# Table of mean nearest-neighbour distance, maximum zone-centre phonon frequency without LO shift and minimum direct gap: crystals that contain germanium

I used CP2K 2026.2 with LDA to calculate the mean nearest-neighbour distance, maximum zone-centre phonon frequency without LO shift and minimum direct gap of the 16 crystals that contain germanium in this table. The mean atomic mass column comes straight from the formula, not from the calculations.

```
crystal	mean nearest-neighbour distance (Å)	max. phonon at Γ, no LO shift (cm⁻¹)	minimum direct gap (eV)	mean atomic mass (u)
ZrGeO4 (I4_1/a)	1.82	777.0	4.16	37.98
Ge3N4 (I-43d)	1.82	853.8	2.43	39.13
GeO2 (I4_1/amd)	1.85	824.7	3.25	34.88
GeO2 (rutile)	1.86	837.5	1.98	34.88
GeSnO4 (Cmmm)	1.91	792.4	1.23	42.56
GeC (wurtzite)	1.95	776.2	3.66	42.32
GeC (P6_3mc)	1.95	793.7	3.80	42.32
ZrTiGe2O6 (P4mm)	1.96	898.6	2.31	38.03
ZrTiGe2O6 (P4/mmm)	2.08	842.5	1.45	38.03
SiGeS4 (P-4m2)	2.18	631.7	1.45	38.16
ZnCuAgGeS4 (I-4)	2.27	369.0	0.35	54.71
Si2Ge (Imma)	2.35	505.8	0.91	42.93
SiGe (Ama2)	2.35	481.5	0.46	50.36
SiGe (P-6m2)	2.36	473.7	0.66	50.36
Si2GeSn (Pmm2)	2.42	458.8	0.37	61.88
GeSnSeS (R3m)	2.69	213.3	0.20	75.59
```

I get the highest maximum zone-centre phonon frequency without LO shift for ZrTiGe2O6 (P4mm), at 898.6 cm⁻¹, and the lowest maximum zone-centre phonon frequency without LO shift for GeSnSeS, at 213.3 cm⁻¹. As a rule in this table, a higher mean atomic mass goes together with a lower maximum zone-centre phonon frequency without LO shift. I note Ge3N4 against ZrGeO4 as an exception: the mean atomic mass is 39.13 u vs. 37.98 u, so the mean atomic mass of Ge3N4 is higher, while its maximum zone-centre phonon frequency without LO shift, 853.8 cm⁻¹, is higher than the 777.0 cm⁻¹ I get for ZrGeO4. Similar mean atomic mass does not mean similar maximum zone-centre phonon frequency without LO shift here: GeSnO4 (42.56 u, 792.4 cm⁻¹) and Si2Ge (42.93 u, 505.8 cm⁻¹).